### Table of shear modulus, elastic constant C44, density and lattice parameter a for crystals with the rock-salt structure

All values in the table below are results of calculations with PET-OMAD-S in UPET 0.3.1. They give the shear modulus, elastic constant C44, density and lattice parameter a of 7 crystals with the rock-salt structure.

| crystal | shear modulus (GPa) | C44 (GPa) | density (g/cm³) | a (Å) |
|---|---|---|---|---|
| SnPb | 15 | 5 | 8.95 | 6.23 |
| AgI | 12 | 9 | 7.27 | 5.99 |
| LiBr | 19 | 20 | 3.64 | 5.41 |
| YP | 57 | 40 | 4.53 | 5.60 |
| TiP | 75 | 49 | 4.37 | 4.93 |
| ZnS | 49 | 50 | 5.12 | 5.02 |
| HfC | 160 | 131 | 12.91 | 4.61 |

The highest density in the table belongs to HfC, with 12.91 g/cm³, and the lowest to LiBr, with 3.64 g/cm³. No systematic dependence of the elastic constant C44 on the density can be discerned among the crystals listed.